Crystals that contain selenium compared by transverse speed of sound, Poisson's ratio and bulk modulus

Below, transverse speed of sound, Poisson's ratio and bulk modulus for 21 crystals that contain selenium. All of it was calculated in UPET at the PET-OMat-S level.

| crystal | structure | transverse speed of sound (km/s) | Poisson's ratio | bulk modulus (GPa) |
|---|---|---|---|---|
| Ni3SeO6 | R3 | 3.76 | 0.282 | 159.9 |
| RuSe2 | Pa-3 | 3.30 | 0.243 | 139.8 |
| Fe3SeO6 | R3 | 3.22 | 0.208 | 71.8 |
| TiWSe2 | P-3m1 | 2.92 | 0.264 | 145.2 |
| Mg3Zn3SeS5 | P3m1 | 2.72 | 0.324 | 58.5 |
| Ni3SeS | P3 | 2.61 | 0.327 | 116.3 |
| MgCd2Se2S | P3m1 | 2.42 | 0.281 | 63.4 |
| Zn3TeSeS | Imm2 | 2.30 | 0.292 | 54.1 |
| Mg3Sn2PbSe6 | C2/m | 2.24 | 0.284 | 54.7 |
| Cd4SnSe5 | R-3m | 1.95 | 0.306 | 55.6 |
| MgCd3Se2S2 | Cmm2 | 1.93 | 0.347 | 49.0 |
| SnPb5Se3S3 | C2/m | 1.83 | 0.283 | 48.0 |
| Lu3AsSe3 | R3m | 1.80 | 0.275 | 50.3 |
| MnCdSe2 | Cm | 1.62 | 0.372 | 45.6 |
| Cd6Te3SeS2 | P31m | 1.59 | 0.352 | 40.5 |
| HgPb2Te2Se | I4/mmm | 1.45 | 0.277 | 32.4 |
| CdHg3Se4 | P-43m | 1.45 | 0.342 | 41.4 |
| CuAgHgGeSe4 | Ama2 | 1.44 | 0.379 | 47.5 |
| Rb4MoSe2S2 | Cmm2 | 1.35 | 0.273 | 11.3 |
| CrCdTeSe | R3m | 1.31 | 0.398 | 40.6 |
| CsBiP2Se6 | P2_1 | 0.93 | 0.330 | 10.3 |

A higher transverse speed of sound usually comes with a higher bulk modulus here, with some exceptions. Take Cd6Te3SeS2 and CuAgHgGeSe4: the transverse speed of sound is higher for Cd6Te3SeS2 (1.59 km/s against 1.44 km/s), but the bulk modulus is lower (40.5 GPa against 47.5 GPa). The highest bulk modulus belongs to Ni3SeO6, at 159.9 GPa, and the lowest bulk modulus to CsBiP2Se6, at 10.3 GPa.